# Results for crystals of space group P6_3/mmc: volume per atom and density

The table below lists the volume per atom and density of 11 crystals of space group P6_3/mmc, calculated with PBE in VASP. Unlike the other columns, the mean atomic mass is taken from the formula rather than from any calculation.

| crystal | volume per atom (Å³) | mean atomic mass (u) | density (g/cm³) |
|---|---|---|---|
| Hf2H | 16.4 | 119.33 | 12.09 |
| BBi | 21.2 | 109.89 | 8.59 |
| Ni2N | 9.5 | 43.80 | 7.69 |
| RbTl2N | 27.9 | 127.06 | 7.55 |
| InSb3 | 28.5 | 120.03 | 6.98 |
| TmI4 | 47.2 | 135.31 | 4.76 |
| ScGeH | 14.5 | 39.53 | 4.54 |
| SbS2 | 28.1 | 61.96 | 3.65 |
| ScS | 17.9 | 38.51 | 3.57 |
| SiF | 13.6 | 23.54 | 2.88 |
| NaB2 | 12.4 | 14.87 | 1.99 |

On the whole, the volume per atom follows the mean atomic mass: where the mean atomic mass is higher, the volume per atom is usually larger too. An exception is Hf2H: its mean atomic mass (119.33 u) is higher than that of SbS2 (61.96 u), yet its volume per atom (16.4 Å³) is smaller than that of SbS2 (28.1 Å³).

Volumes obtained with PBE tend to be slightly larger than measured ones, so the densities come out slightly low.